Here we collect the maximum zone-centre phonon frequency without LO shift, formation energy and elastic constant C44 of 15 crystals of space group R3m that contain carbon. The values come from calculations with SevenNet-l3i5, run in SevenNet. The mean atomic mass is set by the formula of each crystal. The calculations do not affect it.

```
crystal     max. phonon at Γ, no LO shift (cm⁻¹)  formation energy (eV/atom)  C44 (GPa)  mean atomic mass (u)
Hf2Nb2CrC5                                682.69                       -0.57        173                 65.48
HfMoCN                                    613.49                       -0.76         97                 75.11
Hf2TiNb2C5                                656.49                       -0.81        188                 65.07
TaVSiC                                    603.51                       -0.53         75                 68.00
ZrVC                                      602.90                       -0.48         26                 51.39
Ta5AlSiC3                                 587.82                       -0.59        101                 99.59
Si3GeSn2C4                                927.72                        0.40         65                 44.23
HfWSiC                                    562.20                       -0.46         75                100.61
Ga2CO                                     647.99                       -0.50         53                 41.86
TiZnCS                                    756.83                       -0.10         11                 39.33
SiGePbC                                   783.37                        0.29          1                 79.98
ZrVWC2                                    516.03                       -0.40        108                 70.01
Zn2Ge2C3                                  614.76                        0.68          9                 44.58
Ge4Sn5C                                   436.29                        0.29         16                 89.61
ZrSi7C8                                   870.29                       -0.16         13                 23.99
```

Of all crystals here, Hf2TiNb2C5 has the highest elastic constant C44, with 188 GPa. At the other end is SiGePbC, with 1 GPa. The elastic constant C44 tends to fall as the formation energy rises. When the formation energy is higher, the elastic constant C44 is mostly lower. Si3GeSn2C4 and ZrSi7C8 break the pattern. The formation energy is 0.40 eV/atom for Si3GeSn2C4 and -0.16 eV/atom for ZrSi7C8. The elastic constant C44 is 65 GPa for Si3GeSn2C4 and 13 GPa for ZrSi7C8, so that of Si3GeSn2C4 is higher.